## Computed band gap, c/a ratio and shortest interatomic distance for crystals of two elements

The following table gives calculated band gap, c/a ratio and shortest interatomic distance for 6 crystals of two elements. The calculations used r2SCAN+rVV10 and were carried out in the unnamed plane-wave code. Note for newcomers: the mean atomic mass column comes from the chemical formula, not from the calculations.

```
crystal     structure  band gap (eV)  mean atomic mass (u)    c/a  shortest distance (Å)
SnO          litharge           0.00                    67  1.256                  2.216
MoSe2    2H-MoS2 type           0.98                    85  3.962                  2.528
WSe2     2H-MoS2 type           1.12                   114  3.985                  2.530
PtSe2    2H-MoS2 type           0.00                   118  3.133                  2.554
Sr2C            P-3m1           0.00                    62  1.627                  2.724
Sb2Te3    tetradymite           0.27                   125  7.217                  3.001
```

Group the rows into the 3 crystals that contain selenium and the rest. The first group has a mean band gap of 0.70 eV, the second a mean of 0.09 eV. In most rows, a larger band gap is paired with a larger c/a ratio. Treat this as a tendency, not a rule. When MoSe2 and Sb2Te3 are compared, the tendency is reversed: MoSe2 has the larger band gap, 0.98 eV against 0.27 eV, yet its c/a ratio is smaller, 3.962 against 7.217.